In this exercise we work with 11 crystals that contain silicon, whose mean nearest-neighbour distance and density were computed at the PET-MAD-S 1.6 level in UPET. Mean atomic masses need no calculation of this kind, since they follow from the formula.

| crystal | mean nearest-neighbour distance (Å) | mean atomic mass (u) | density (g/cm³) |
|---|---|---|---|
| SiO2 (I-42d) | 1.61 | 20.03 | 2.22 |
| Mg4SiGeO8 (P3m1) | 1.80 | 23.28 | 3.62 |
| SiGeO4 (I-4) | 1.64 | 27.45 | 2.97 |
| ZrHfSiGeO8 (I-4m2) | 1.76 | 41.54 | 6.11 |
| Si3Ge5 (Amm2) | 2.40 | 55.93 | 4.04 |
| Ni3PdSi2Ge2 (Pm) | 2.33 | 60.49 | 7.52 |
| LaYRu6Si4 (P6/mmm) | 2.55 | 78.88 | 8.04 |
| La2AuSi3Ge3 (Amm2) | 2.58 | 86.33 | 6.56 |
| HfCoIr2Si4 (Pm) | 2.36 | 91.78 | 10.64 |
| Si5Pb3 (P3m1) | 2.49 | 95.25 | 5.91 |
| SiSnPb2As4 (I-4) | 2.55 | 107.61 | 6.38 |

As a rule, though not without exceptions, a higher mean atomic mass goes together with a higher density in this table. Compare Si5Pb3 with Ni3PdSi2Ge2. With 95.25 u against 60.49 u, Si5Pb3 has the higher mean atomic mass, and still its density is lower: 5.91 g/cm³ against 7.52 g/cm³. Comparing Si5Pb3 with Ni3PdSi2Ge2, we see that Si5Pb3 has the heavier atoms and yet the lower density. This follows from the room they take up, 26.8 Å³ per atom against 13.4 Å³, because density is mean atomic mass over volume per atom. Reading down the column, HfCoIr2Si4 has the highest density, 10.64 g/cm³, and SiO2 the lowest, 2.22 g/cm³.